Table of Poisson's ratio and volume per atom for crystals of space group P-6m2

The table lists the Poisson's ratio and volume per atom of 8 crystals of space group P-6m2, calculated with MACE-MPA-0+D3(BJ) in MACE.

```
crystal	Poisson's ratio	volume per atom (Å³)
Sc2GaInO6	0.333	12.2
Lu2ScAlO6	0.302	12.1
B6PN5	0.326	9.8
GaInS2	0.230	24.1
WMoS4	0.258	17.9
Hf2SO	0.382	13.9
Ga2TeSe	0.242	27.0
WMoTe2Se2	0.263	22.4
```

The volume per atom and the Poisson's ratio mostly move in opposite directions: crystals with a larger volume per atom usually show a lower Poisson's ratio. Hf2SO and Lu2ScAlO6 go against this tendency: Hf2SO has the larger volume per atom of the two (13.9 Å³ against 12.1 Å³), yet its Poisson's ratio, 0.382, is higher than that of Lu2ScAlO6, 0.302. Of the crystals in the table, Hf2SO has the highest Poisson's ratio, 0.382, and GaInS2 the lowest Poisson's ratio, 0.230. The 3 crystals that contain oxygen have a mean Poisson's ratio of 0.339, the others one of 0.264.